We calculated the change in volume per atom and distance to the site's neighbours of 9 aluminium-doped crystals with PBEsol, using the unnamed plane-wave code. The values are collected below.

| crystal | crystal structure | defect | change in volume (%) | mean distance to neighbours (Å) |
|---|---|---|---|---|
| ZnCdSeS | R3m | Al-doped, cell of 32 atoms | 1.463 | 2.3481 |
| GeSn2C | P-4m2 | Al-doped, cell of 32 atoms | -1.865 | 2.2775 |
| Ti3PbO8 | Cmmm | Al-doped, cell of 48 atoms | -2.624 | 1.9470 |
| TiWO4 | Imm2 | Al-doped, cell of 24 atoms | 8.445 | 1.8485 |
| ZrPdAs | P-62m | Al-doped, cell of 27 atoms | 0.171 | 2.7128 |
| Si9Sn | R3m | Al-doped, cell of 40 atoms | -0.824 | 2.4114 |
| InCuTe2 | I-42d | Al-doped, cell of 32 atoms | -1.193 | 2.6631 |
| GaP | wurtzite | Al-doped, cell of 48 atoms | 0.093 | 2.3612 |
| MgZn2CdS4 | P3m1 | Al-doped, cell of 32 atoms | -0.339 | 2.2898 |

The distance to the site's neighbours varies without a clear pattern when the crystals are ordered by change in volume per atom. Of all entries, Al-doped TiWO4 reaches the largest change in volume per atom with 8.445 %, while Al-doped Ti3PbO8 stays at -2.624 %, the smallest value listed.